For 10 crystals of space group P6_3/mmc that contain lead, the density of states near the Fermi level, volume per atom and formation energy listed here come from calculations with PBE, carried out in VASP.

| crystal | DOS within 0.2 eV of the Fermi level (states/eV per atom) | volume per atom (Å³) | formation energy (eV/atom) |
|---|---|---|---|
| ZrCuPb | 0.39 | 19.9 | −0.0878 |
| AuPbO2 | 0.37 | 19.1 | −0.6234 |
| AlPbO2 | 0.26 | 19.7 | −1.2719 |
| ZnPb3 | 0.48 | 28.6 | 0.1173 |
| PbBiO2 | 0.50 | 20.3 | −0.8022 |
| Sc2Pb | 1.69 | 23.8 | −0.3447 |
| InPb2N | 0.45 | 24.1 | 0.3907 |
| GdMnPb | 1.55 | 23.9 | −0.0728 |
| PbSbO2 | 0.32 | 19.5 | −0.8354 |
| MgAg2Pb | 0.30 | 23.3 | 0.1065 |

As a rule, crystals with a larger volume per atom here also have a higher formation energy, though the pattern is not without exceptions. The trend does not always hold. AlPbO2 has a larger volume per atom than AuPbO2 (19.7 Å³ against 19.1 Å³), yet its formation energy is lower: −1.2719 eV/atom compared with −0.6234 eV/atom. Although ZrCuPb and AlPbO2 share almost the same volume per atom, namely 19.9 Å³ and 19.7 Å³, they differ markedly in formation energy, with −0.0878 eV/atom and −1.2719 eV/atom. At one end of the range stands ZnPb3, whose volume per atom of 28.6 Å³ is the largest here. At the other end is AuPbO2, with 19.1 Å³. Averaged over the 4 crystals that contain oxygen, the volume per atom comes to 19.6 Å³. The remaining crystals average 23.9 Å³.

The volumes from PBE are generally slightly larger than measured values, and the densities slightly smaller as a result.